### Distance to the site's neighbours and change in volume per atom of point defects in crystals that contain scandium

This table covers 12 point defects in crystals that contain scandium. For each crystal it gives the distance to the site's neighbours and change in volume per atom. The values come from calculations with PET-OMAD-S+D3(BJ), run in UPET 0.3.1.

```
crystal      crystal structure                      defect  mean distance to neighbours (Å)  change in volume (%)
Ba2ScNbO6                Fm-3m                    16.7% Cl                             2.47                10.571
YSc5GaN7                    Cm                     7.14% S                             2.40                 3.485
ScAuSn            half-Heusler                       25% Y                             2.83                 2.801
Y3Sc2InN6                 P3m1  Sr-doped, cell of 36 atoms                             2.48                 1.221
Sc5AlN6                   C2/m                     8.33% C                             2.19                 1.078
Sc2Al2In3N7                R3m                     4.76% O                             2.26                 0.198
YScInN3                   I4mm                      3.7% O                             2.36                -0.012
ScAlIn2N4                   Pm                     6.25% O                             2.13                -0.059
YScGaN3                   P3m1                    16.7% Ge                             2.11                -0.264
Sc2AlInN4                 P2/m  Sn-doped, cell of 32 atoms                             2.18                -0.284
YSc2AlN4                   R3m  Zr-doped, cell of 32 atoms                             2.23                -1.181
Sc2CdO4                    R3m  Zn-doped, cell of 28 atoms                             2.00                -2.668
```

Where the change in volume per atom is larger, the distance to the site's neighbours is usually larger too. Compare ScAlIn2N4 with 6.25% O with Zr-doped YSc2AlN4. The change in volume per atom is larger for ScAlIn2N4 with 6.25% O (-0.059 % against -1.181 %). The distance to the site's neighbours is smaller for ScAlIn2N4 with 6.25% O (2.13 Å against 2.23 Å). This runs against the tendency. The largest distance to the site's neighbours belongs to ScAuSn with 25% Y. The smallest distance to the site's neighbours belongs to Zn-doped Sc2CdO4.